## Computed Poisson's ratio, shear modulus and longitudinal speed of sound for elemental crystals

Listed below are the Poisson's ratio, shear modulus and longitudinal speed of sound of 7 elemental crystals. All values are calculated, with r2SCAN as the method and VASP as the program.

| crystal | structure | Poisson's ratio | shear modulus (GPa) | longitudinal speed of sound (km/s) |
|---|---|---|---|---|
| C | Ia-3 | 0.04 | 535 | 17.67 |
| C | P4_32_12 | 0.06 | 509 | 17.53 |
| C | diamond | 0.07 | 549 | 18.34 |
| Ge | I4/mmm | 0.25 | 40 | 4.90 |
| Ti | P6/mmm | 0.26 | 69 | 6.70 |
| Zr | hcp | 0.31 | 41 | 4.83 |
| Pb | diamond | 0.35 | 10 | 2.28 |

The longitudinal speed of sound ranges from 2.28 km/s for Pb to 18.34 km/s for C (diamond). Where the shear modulus is higher, the longitudinal speed of sound is usually higher too. One departure from the trend concerns Zr and Ge. With a shear modulus of 41 GPa, Zr lies above Ge at 40 GPa, but its longitudinal speed of sound, 4.83 km/s, is lower than that of Ge, 4.90 km/s. Averaged over the 3 crystals that contain carbon, the longitudinal speed of sound is 17.85 km/s. For the remaining crystals the mean is 4.68 km/s.